## Minimum optical phonon frequency and Debye temperature of crystals that contain aluminium

For 9 crystals that contain aluminium, the table reports the minimum optical phonon frequency and Debye temperature. These are calculated values: UPET was used with PET-OMAD-S throughout.

```json
[
  {"crystal": "TiAl2Ru3 (P-3m1)", "min. optical phonon at Γ (cm⁻¹)": 162, "elastic Debye temperature (K)": 467.9},
  {"crystal": "YScAl2N4 (P2/m)", "min. optical phonon at Γ (cm⁻¹)": 115, "elastic Debye temperature (K)": 743.8},
  {"crystal": "AlAg (I4_1/amd)", "min. optical phonon at Γ (cm⁻¹)": 109, "elastic Debye temperature (K)": 229.0},
  {"crystal": "LuAl2 (cubic Laves)", "min. optical phonon at Γ (cm⁻¹)": 102, "elastic Debye temperature (K)": 363.1},
  {"crystal": "Al2AsP (Pmn2_1)", "min. optical phonon at Γ (cm⁻¹)": 82, "elastic Debye temperature (K)": 423.5},
  {"crystal": "GaAl3As4 (Pm)", "min. optical phonon at Γ (cm⁻¹)": 55, "elastic Debye temperature (K)": 343.7},
  {"crystal": "Al2Ga2InAs5 (Cm)", "min. optical phonon at Γ (cm⁻¹)": 50, "elastic Debye temperature (K)": 303.8},
  {"crystal": "AlAg (P-3m1)", "min. optical phonon at Γ (cm⁻¹)": 50, "elastic Debye temperature (K)": 223.4},
  {"crystal": "AlInAs2 (R3m)", "min. optical phonon at Γ (cm⁻¹)": 48, "elastic Debye temperature (K)": 277.4}
]
```

Of all crystals in the table, TiAl2Ru3 has the highest minimum optical phonon frequency (162 cm⁻¹) and AlInAs2 the lowest (48 cm⁻¹). In most cases, a crystal whose minimum optical phonon frequency is higher also has a Debye temperature that is higher, although there are exceptions. Not every pair follows the trend. AlAg (I4_1/amd), whose minimum optical phonon frequency is higher than that of GaAl3As4 (109 cm⁻¹ versus 55 cm⁻¹), has a Debye temperature of 229.0 K, which is lower than the 343.7 K found for GaAl3As4. For the 4 crystals in the table that contain arsenic, the minimum optical phonon frequency averages 59 cm⁻¹, while the remaining crystals average 108 cm⁻¹.